Calculated mean nearest-neighbour distances are given for 13 crystals that contain zirconium. The calculations used rigid-ion Morse and were run in LAMMPS. The mean atomic mass requires no calculation beyond the formula of each crystal.

```
crystal	mean nearest-neighbour distance (Å)	mean atomic mass (u)
BaCaZr2O6 (Pmm2)	2.21	45.6
Sr3ZrSn2O9 (Cmmm)	2.20	49.0
Ba2ZrTiO6 (P4mm)	2.18	51.0
Sr2ZrSnO6 (P4/m)	2.18	48.1
Zr3TiO8 (Pmm2)	2.04	37.5
ZrTiO4 (P-4m2)	2.00	33.8
ZrTi3O8 (Immm)	1.97	30.2
Zr2SiGeO8 (Cmm2)	1.91	34.3
Zr2TiO6 (C222)	1.88	36.3
ZrGe3O8 (Cm)	1.84	36.4
ZrSiO4 (Pmn2_1)	1.84	30.6
Li2ZrSiO5 (P4/nmm)	1.83	23.7
ZrSiO4 (C2)	1.71	30.6
```

Of the crystals listed, BaCaZr2O6 has the largest mean nearest-neighbour distance, at 2.21 Å, and ZrSiO4 (C2) the smallest, at 1.71 Å. A higher mean atomic mass mostly goes with a larger mean nearest-neighbour distance in this set. A counterexample is ZrGe3O8 against ZrTi3O8: its mean atomic mass is higher (36.4 u against 30.2 u), but its mean nearest-neighbour distance of 1.84 Å is smaller than the 1.97 Å of ZrTi3O8.